This table holds calculated densities of states near the Fermi level of 6 crystals of space group Pnma. Method: LDA (VWN), program: FLEUR. Before these calculations, each structure was relaxed with PBEsol. The mean atomic mass follows directly from the composition and was not calculated.

```
crystal  DOS within 0.2 eV of the Fermi level (states/eV per atom)  mean atomic mass (u)
HfSi                                                         0.228                 103.3
PtSi                                                         0.232                 111.6
TiSi                                                         0.301                  38.0
FeP                                                          0.368                  43.4
CoP                                                          0.516                  45.0
FeB                                                          0.816                  33.3
```

FeB has the highest density of states near the Fermi level in the table, 0.816 states/eV per atom, and HfSi the lowest, 0.228 states/eV per atom. Crystals with a higher mean atomic mass mostly have a lower density of states near the Fermi level. The trend fails for CoP against TiSi. Mean atomic mass: 45.0 u and 38.0 u. Density of states near the Fermi level: 0.516 states/eV per atom and 0.301 states/eV per atom. So CoP has the higher mean atomic mass, yet its density of states near the Fermi level is higher.